Volume per atom and density across crystals that contain oxygen

Table of volume per atom and density for 10 crystals that contain oxygen. The calculations were done in UPET with PET-OMat-S.

| crystal | volume per atom (Å³) | density (g/cm³) |
|---|---|---|
| PbZrO3 (I4/m) | 18.15 | 6.34 |
| Li3Ni2SbO6 (C2/c) | 9.87 | 4.99 |
| Zr3GeO8 (I-42m) | 11.24 | 5.84 |
| NiSb2O6 (P-31m) | 11.93 | 6.16 |
| Al2O3 (C2/m) | 9.65 | 3.51 |
| Pr2TiCdO6 (Fm-3m) | 13.59 | 6.57 |
| FeRuSb2O6 (C2/m) | 13.28 | 6.21 |
| MgZnMo2O8 (P2) | 11.29 | 5.02 |
| AlInO3 (P6_3/mmc) | 11.24 | 5.61 |
| ScAgO2 (P6_3/mmc) | 14.15 | 5.42 |

Of all crystals in the table, PbZrO3 has the largest volume per atom (18.15 Å³) and Al2O3 the smallest volume per atom (9.65 Å³). Roughly speaking, density follows volume per atom: a larger volume per atom mostly goes with a higher density. Compare ScAgO2 with NiSb2O6: volume per atom is 14.15 Å³ and 11.93 Å³, density is 5.42 g/cm³ and 6.16 g/cm³. So ScAgO2 has the larger volume per atom but the lower density. We get density by dividing the mean atomic mass (in u) by the volume per atom (in Å³) and multiplying by 1.6605, which gives g/cm³.